Crystals that contain indium and their density and Poisson's ratio

This table covers 17 crystals that contain indium. For each, it gives the density and Poisson's ratio. We calculated them with PBE in VASP.

```
crystal,structure,density (g/cm³),Poisson's ratio
Al2InAsP2,Cm,3.61,0.2641
Al2InSb2As,Cm,4.54,0.2626
Ga3InSbP3,R3m,4.59,0.2479
Ga2In2AsP3,Cmm2,4.59,0.2556
Al2GaInSb2As2,Pm,4.64,0.2644
In4SbP3,Amm2,4.85,0.2796
AlGaIn2As4,P-42m,4.91,0.2531
GaIn2As2P,Imm2,5.02,0.2674
AlGaIn2Sb4,Cm,5.08,0.2625
Sc2GaInO6,R3,5.20,0.3182
GaIn3As4,P-43m,5.27,0.2685
ScInO3,R32,5.46,0.3193
Al2GaInO6,R3,5.48,0.2926
AlInBi2,P3m1,6.35,0.2904
TaInS2O2,Cmmm,6.37,0.3062
LaIn2N3,P-3m1,7.67,0.3185
LiIn2Pd,Heusler,7.78,0.3288
```

There is a trend between the Poisson's ratio and the density. Crystals with a higher Poisson's ratio mostly show a higher density. Al2InAsP2 and AlGaIn2As4 break the pattern. The Poisson's ratio is 0.2641 for Al2InAsP2 and 0.2531 for AlGaIn2As4. The density is 3.61 g/cm³ for Al2InAsP2 and 4.91 g/cm³ for AlGaIn2As4, so that of Al2InAsP2 is lower. With 0.3182 and 0.3185, Sc2GaInO6 and LaIn2N3 hardly differ in Poisson's ratio. In density they clearly do, with 5.20 g/cm³ and 7.67 g/cm³.

Some of these crystals exist only on paper. Calculations of this kind do not show which of them can be made.